Band gaps calculated for crystals of two elements

The following table contains calculated values of band gaps for 9 crystals of two elements. The calculations were carried out in the unnamed plane-wave code with HSE06. The column of mean atomic mass was not produced by the calculations. It is simply worked out from the formula.

```
crystal  structure  band gap (eV)  mean atomic mass (u)
LiH      CsCl type           1.41                  3.97
BaO      CsCl type           3.17                 76.66
RbBr     CsCl type           5.17                 82.69
WTe2         P-6m2           1.53                146.35
SiGe      wurtzite           0.97                 50.36
TiS2          C2/m           0.77                 37.33
MgO         P6_3mc           5.17                 20.15
CaCl2       rutile           6.87                 36.99
CdCl2         R-3m           4.80                 61.10
```

If the mean atomic mass and the band gap of the crystals are compared, no clear pattern is found. Clearly different values of band gap are obtained for TiS2 (0.77 eV) and CaCl2 (6.87 eV), even though their mean atomic mass is nearly the same (37.33 u and 36.99 u). Of all crystals in the table, CaCl2 has the largest band gap, 6.87 eV, while TiS2 has the smallest band gap, 0.77 eV.